Using PBEsol in VASP, we calculate the change in volume per atom and distance to the site's neighbours for each of 16 point defects in crystals that contain aluminium. The table shows the values.

\begin{tabular}{lrrrr}
\hline
crystal & crystal structure & defect & change in volume (\%) & mean distance to neighbours (Å) \\
\hline
Al2NiCu & P4/mmm & 12.5\% Au & 1.747 & 2.63 \\
AlGaO3 & R32 & 25\% Ge & 2.363 & 2.08 \\
Al5GaSbAs3P2 & Cm & 10\% Zn & -0.824 & 2.48 \\
Al3Ga2N5 & R-3m & 25\% Si & 1.301 & 1.98 \\
Zn2Al3InO8 & Cm & N-doped, cell of 28 atoms & 0.338 & 2.05 \\
Al3InO6 & Cm & 5.56\% N & 0.790 & 2.05 \\
AlIn3AsN3 & Pm & 8.33\% Sn, +2.4\% biaxial strain in the (100) plane & 0.456 & 2.15 \\
YAl2N3 & Cmc2\_1 & 12.5\% Zn & 1.031 & 2.01 \\
Nb6AlSb & Pm-3 & 25\% Pb & 1.261 & 2.98 \\
AlGaAu & I-4m2 & 25\% Ag, +4.5\% biaxial strain in the (001) plane & 0.016 & 2.65 \\
AlInO3 & R-3 & N-doped, cell of 40 atoms & 0.570 & 2.02 \\
Al2Fe3Si3 & P-1 & Ga-doped, cell of 32 atoms & 0.747 & 2.56 \\
Al8CuPt3 & Cmmm & Sn-doped, cell of 24 atoms & 1.961 & 2.62 \\
Al3Sb2As & P3m1 & 25\% Te & 2.499 & 2.70 \\
AlInSbAs & R3m & Cd-doped, cell of 32 atoms & -0.632 & 2.69 \\
AlGa4P5 & I-4m2 & 20\% Ge & 2.842 & 2.50 \\
\hline
\end{tabular}

Al3Ga2N5 with 25% Si gives the smallest distance to the site's neighbours we find in this table, 1.98 Å, while Nb6AlSb with 25% Pb gives the largest distance to the site's neighbours, 2.98 Å. We find no clear link between distance to the site's neighbours and change in volume per atom here.